Calculated change in volume per atom, distance to the site's neighbours, density of states near the Fermi level and substitution energy of point defects in crystals that contain tin

For 7 point defects in crystals that contain tin I computed change in volume per atom, distance to the site's neighbours, density of states near the Fermi level and substitution energy at the rVV10 level in the unnamed plane-wave code. The table gives the values.

\begin{tabular}{lrrrrrr}
\hline
crystal & crystal structure & defect & change in volume (\%) & mean distance to neighbours (Å) & DOS within 0.4 eV of the Fermi level (states/eV per atom) & substitution energy (eV) \\
\hline
SnPbTeSe2 & R3m & Br-doped, cell of 35 atoms & 0.0 & 3.23 & 0.50 & -1.5 \\
Ta2Sn3Se10 & C2/m & Bi-doped, cell of 30 atoms & 1.5 & 2.92 & 0.34 & 0.5 \\
HgSnTeSe & Pm & Al-doped, −1.6\% biaxial strain in the (100) plane, cell of 32 atoms & -0.7 & 2.89 & 0.34 & -0.8 \\
Sn2TeSeS2 & Cm & Br-doped, cell of 24 atoms & 2.2 & 3.01 & 0.33 & -0.6 \\
Hf2TaSnS8 & P3m1 & La-doped, cell of 48 atoms & 1.7 & 2.78 & 0.30 & 1.4 \\
PtSnSe4 & P-3m1 & Cr-doped, cell of 24 atoms & -0.6 & 2.58 & 0.30 & 0.2 \\
GeSn6C5 & P3m1 & N-doped, cell of 36 atoms & 0.4 & 2.27 & 0.27 & -0.5 \\
\hline
\end{tabular}

In most cases I see a larger distance to the site's neighbours go along with a higher density of states near the Fermi level. Al-doped HgSnTeSe and Br-doped Sn2TeSeS2 are an exception. Al-doped HgSnTeSe has the higher density of states near the Fermi level (0.34 states/eV per atom against 0.33 states/eV per atom). Yet its distance to the site's neighbours is smaller, at 2.89 Å against 3.01 Å. I find the highest density of states near the Fermi level for Br-doped SnPbTeSe2 (0.50 states/eV per atom) and the lowest for N-doped GeSn6C5 (0.27 states/eV per atom). All defects are taken as neutral. Their energies refer to atoms exchanged with the pure elements.